Effective hole mass and density of crystals of space group Amm2

The table lists the effective hole mass and density of 12 crystals of space group Amm2, calculated with SCAN in VASP. Mean atomic mass is fixed by the formula and is not a result of the calculations.

| crystal | mean atomic mass (u) | hole mass (mₑ) | density (g/cm³) |
|---|---|---|---|
| MgCd3O4 | 53.2 | 0.441 | 5.613 |
| MgZnCd2O4 | 47.3 | 0.523 | 5.401 |
| Ba3SnO4 | 74.3 | 0.704 | 6.137 |
| MgZn3O4 | 35.6 | 0.720 | 4.812 |
| Ag2PtI3Br | 124.5 | 0.992 | 6.768 |
| CaTiO3 | 27.2 | 1.281 | 3.919 |
| KLaHf2O6 | 63.1 | 1.364 | 7.697 |
| KLaZr2O6 | 45.6 | 1.423 | 5.355 |
| BaZr2PbO6 | 62.3 | 1.656 | 7.024 |
| KScZr2O6 | 36.2 | 1.800 | 4.288 |
| TaSbO5 | 54.7 | 1.810 | 6.674 |
| BaZr2SnO6 | 53.4 | 2.743 | 6.032 |

The largest effective hole mass belongs to BaZr2SnO6 at 2.743 mₑ, the smallest effective hole mass to MgCd3O4 at 0.441 mₑ. In this table, effective hole mass and density show no clear relation.